All values in the table were calculated with PET-OMat-S+D3(BJ) in UPET and give the mean nearest-neighbour distance and interlayer binding energy of 6 sheets that contain gallium.

| crystal | form | mean nearest-neighbour distance (Å) | binding energy of the two layers (J/m²) |
|---|---|---|---|
| GaTe | turned 180°, Te over a hollow | 2.56 | 0.302 |
| GaInSeS | parallel, Se over S | 2.51 | 0.189 |
| GaSe | turned 180°, Se over a hollow | 2.46 | 0.283 |
| GaInS2 | parallel, S over Ga | 2.45 | 0.284 |
| Ga2SeS | turned 180°, S over Se | 2.41 | 0.186 |
| ScGaS3 | parallel, S over S | 2.34 | 0.335 |

For these crystals, interlayer binding energy and mean nearest-neighbour distance are not clearly related.